**Table of density, density of states near the Fermi level and volume per atom for crystals of space group Cm**

Each of the 13 crystals of space group Cm in the table was calculated with PBEsol in Quantum ESPRESSO, and the rows give the resulting density, density of states near the Fermi level and volume per atom.

| crystal | density (g/cm³) | DOS within 0.2 eV of the Fermi level (states/eV per atom) | volume per atom (Å³) |
|---|---|---|---|
| TaVH | 11.71 | 0.6 | 11.009 |
| RuTeS | 7.26 | 0.6 | 19.867 |
| Co3RuSi2Ge2 | 7.79 | 0.6 | 12.770 |
| Zr3Hf3N4 | 10.34 | 0.5 | 13.887 |
| Pd3Sn2Sb2 | 9.22 | 0.4 | 20.579 |
| TiTa2NbC4 | 10.67 | 0.3 | 10.710 |
| SiSn2C | 5.65 | 0.2 | 20.392 |
| Ta3Nb2P5 | 9.47 | 0.2 | 15.498 |
| AlB2AsN2 | 2.73 | 0.1 | 15.371 |
| InB4Sb5 | 6.26 | 0.1 | 20.329 |
| Al2GaSb2N | 5.05 | 0.1 | 20.903 |
| WMoSi3Ge | 8.83 | 0.1 | 13.680 |
| SiSn | 4.60 | 0.1 | 26.485 |

As a rule, where the volume per atom is larger, the density is lower. The tendency does not hold for Pd3Sn2Sb2 compared with AlB2AsN2. With 20.579 Å³ its volume per atom is larger than the 15.371 Å³ of AlB2AsN2, while its density of 9.22 g/cm³ is higher than 2.73 g/cm³. The atoms of Pd3Sn2Sb2 take up more room than those of AlB2AsN2, yet Pd3Sn2Sb2 is denser. The reason is the mean atomic mass, which is 114.31 u for Pd3Sn2Sb2 and 25.26 u for AlB2AsN2.